Crystals of space group R3m: calculated density, formation energy and Fermi velocity

For 9 crystals of space group R3m, the density, formation energy and Fermi velocity given below were obtained from PBEsol calculations performed with VASP 6.6.1.

| crystal | density (g/cm³) | formation energy (eV/atom) | mean Fermi velocity (×10⁵ m/s) |
|---|---|---|---|
| MgGeAsP | 3.562 | -0.072 | 3.323 |
| MnAgBr2 | 5.497 | -0.106 | 1.566 |
| CdCuSe2 | 5.882 | -0.262 | 4.156 |
| AlAuSe2 | 6.377 | -0.327 | 3.562 |
| TiMoCN | 7.188 | -0.865 | 5.302 |
| FeCuTeSe | 7.721 | 0.021 | 3.513 |
| ZnPtAs2 | 7.899 | 0.018 | 6.086 |
| AuSbSe2 | 8.815 | -0.074 | 7.075 |
| TaWCN | 15.202 | -0.435 | 6.737 |

There is a tendency for the density to increase along with the Fermi velocity: crystals with a higher Fermi velocity mostly have a higher density. An exception is CdCuSe2: its Fermi velocity (4.156 ×10⁵ m/s) is higher than that of FeCuTeSe (3.513 ×10⁵ m/s), yet its density (5.882 g/cm³) is lower than that of FeCuTeSe (7.721 g/cm³). The Fermi velocity is highest for AuSbSe2 (7.075 ×10⁵ m/s) and lowest for MnAgBr2 (1.566 ×10⁵ m/s).